## Calculated transverse speed of sound, formation energy and volume per atom of crystals of four elements

The following table gives transverse speed of sound, formation energy and volume per atom for 12 crystals of four elements. Each value is a calculated one. The method is PBEsol, and the program is GPAW 26.7.0.

| crystal | structure | transverse speed of sound (km/s) | formation energy (eV/atom) | volume per atom (Å³) |
|---|---|---|---|---|
| Ti2GeSnO8 | Cmm2 | 4.446 | -2.3792 | 10.60 |
| Y2AsPO8 | I-4m2 | 3.591 | -2.7584 | 12.50 |
| K2TaNbO6 | Fm-3m | 4.592 | -2.6655 | 12.67 |
| TaRuWMo | F-43m | 2.841 | -0.0850 | 15.44 |
| HfGeN2O | Cc | 2.314 | -1.2631 | 17.24 |
| InB2Sb2As | Imm2 | 3.019 | 0.2523 | 20.56 |
| Zn2CdSeS2 | I-4m2 | 2.311 | -0.7009 | 21.97 |
| K2Na2HCl3 | I4/mmm | 2.496 | -1.4375 | 25.04 |
| ZnHgTeSe | Pmm2 | 1.629 | -0.3390 | 28.20 |
| CsRbSnCl6 | F-43m | 1.401 | -1.5933 | 29.50 |
| RbSn2AsBr2 | P-6m2 | 1.595 | -0.7684 | 31.04 |
| CsSn2AsBr2 | P-6m2 | 1.540 | -0.7669 | 32.29 |

The transverse speed of sound tends to fall as the volume per atom rises. When the volume per atom is larger, the transverse speed of sound is mostly lower. An exception is K2TaNbO6. Its volume per atom of 12.67 Å³ is larger than the 10.60 Å³ of Ti2GeSnO8. Its transverse speed of sound of 4.592 km/s is higher than the 4.446 km/s of Ti2GeSnO8. The lowest transverse speed of sound belongs to CsRbSnCl6 (1.401 km/s). The highest belongs to K2TaNbO6 (4.592 km/s).